This table gives calculated density of states near the Fermi level and distance to the site's neighbours for 9 point defects in crystals that contain tin. All values come from PBE+D3(BJ) calculations that we run in VASP.

\begin{tabular}{lrrrr}
\hline
crystal & crystal structure & defect & DOS within 0.4 eV of the Fermi level (states/eV per atom) & mean distance to neighbours (Å) \\
\hline
NbSnSe2S2 & P3m1 & Sb-doped, cell of 24 atoms & 0.352 & 2.85 \\
ReSnS4 & P-6m2 & Se-doped, cell of 24 atoms & 0.348 & 2.58 \\
Sn2TeSeS2 & P3m1 & Sb-doped, −2\% biaxial strain in the (0001) plane, cell of 24 atoms & 0.299 & 2.96 \\
SnO & P4/nmm & Sb-doped, cell of 32 atoms & 0.067 & 2.12 \\
GeSn3C2 & P3m1 & 12.5\% N & 0.246 & 2.28 \\
CuSnO2 & P4mm & In-doped, cell of 32 atoms & 0.277 & 2.22 \\
PtSnTe4 & P2/m & Bi-doped, cell of 24 atoms & 0.423 & 3.07 \\
NbSnSeS3 & P3m1 & 16.7\% Cl & 0.383 & 2.62 \\
Sn4TeS7 & P3m1 & 6.25\% Al & 0.225 & 2.48 \\
\hline
\end{tabular}

- Of all the crystals here, Bi-doped PtSnTe4 shows the largest distance to the site's neighbours, at 3.07 Å, while Sb-doped SnO shows the smallest distance to the site's neighbours, at 2.12 Å.
- The distance to the site's neighbours and the density of states near the Fermi level mostly rise together: a larger distance to the site's neighbours usually comes with a higher density of states near the Fermi level.
- The trend breaks for Sb-doped Sn2TeSeS2 and NbSnSeS3 with 16.7% Cl. Although the distance to the site's neighbours of Sb-doped Sn2TeSeS2 is larger (2.96 Å, compared with 2.62 Å for NbSnSeS3 with 16.7% Cl), the density of states near the Fermi level of Sb-doped Sn2TeSeS2 is lower (0.299 states/eV per atom, compared with 0.383 states/eV per atom).
- The mean distance to the site's neighbours is 2.84 Å for the 3 crystals that contain tellurium, compared with 2.45 Å for the rest of the table.